For 10 crystals of three elements, we compute the bulk modulus, estimated Vickers hardness and formation energy with SevenNet-l3i5, using SevenNet 0.13.0, and collect the results in the table below.

| crystal | structure | bulk modulus (GPa) | estimated Vickers hardness (GPa) | formation energy (eV/atom) |
|---|---|---|---|---|
| Ga4InSb5 | Cm | 26.8 | 2.5 | -0.1253 |
| Ga3In2Sb5 | C2 | 31.1 | 2.4 | -0.1278 |
| GaAlSb2 | Pmn2_1 | 35.6 | 2.6 | -0.1528 |
| Si2GeSn3 | P3m1 | 48.2 | 3.3 | 0.1197 |
| Ga2SbP | P-4m2 | 57.6 | 4.6 | -0.2272 |
| Si6Ge5Sn | P31m | 63.0 | 5.0 | 0.0867 |
| Si3Ge5Sn2 | I-4m2 | 66.4 | 4.0 | 0.0368 |
| Si5GeSn2 | Pm | 70.5 | 4.7 | 0.1296 |
| Al3As2P | Imm2 | 74.5 | 5.1 | -0.5540 |
| SiGe5N8 | R-3m | 230.6 | 22.9 | -0.1439 |

The estimated Vickers hardness ranges from 2.4 GPa for Ga3In2Sb5 up to 22.9 GPa for SiGe5N8. The estimated Vickers hardness and the bulk modulus mostly rise together: a higher estimated Vickers hardness usually comes with a higher bulk modulus. The trend breaks for Ga4InSb5 and Ga3In2Sb5. Although the estimated Vickers hardness of Ga4InSb5 is higher (2.5 GPa, compared with 2.4 GPa for Ga3In2Sb5), the bulk modulus of Ga4InSb5 is lower (26.8 GPa, compared with 31.1 GPa).